# Crystals of space group Cm that contain phosphorus: minimum optical phonon frequency, Young's modulus and density

For 9 crystals of space group Cm that contain phosphorus, minimum optical phonon frequency, Young's modulus and density were calculated with PBEsol using VASP. The results are given below.

| crystal | min. optical phonon at Γ (cm⁻¹) | Young's modulus (GPa) | density (g/cm³) |
|---|---|---|---|
| Ga4Sb2AsP | 44 | 95 | 5.3 |
| In6AsP5 | 49 | 81 | 4.9 |
| Al2InBiP2 | 49 | 83 | 4.8 |
| Al4Sb2AsP | 52 | 86 | 3.8 |
| Al2GaIn3As3P3 | 57 | 91 | 4.5 |
| Al2GaIn2P5 | 62 | 104 | 3.8 |
| Ga5As3P2 | 70 | 117 | 4.9 |
| Al2InAsP2 | 77 | 99 | 3.7 |
| Al4AsP3 | 86 | 113 | 2.7 |

A higher density is mostly accompanied by a lower minimum optical phonon frequency. The tendency does not hold for Ga5As3P2 compared with Al4Sb2AsP. Although the density of Ga5As3P2 is higher (4.9 g/cm³ against 3.8 g/cm³), its minimum optical phonon frequency, 70 cm⁻¹, is higher than the 52 cm⁻¹ of Al4Sb2AsP. Density ranges from 2.7 g/cm³ for Al4AsP3 to 5.3 g/cm³ for Ga4Sb2AsP.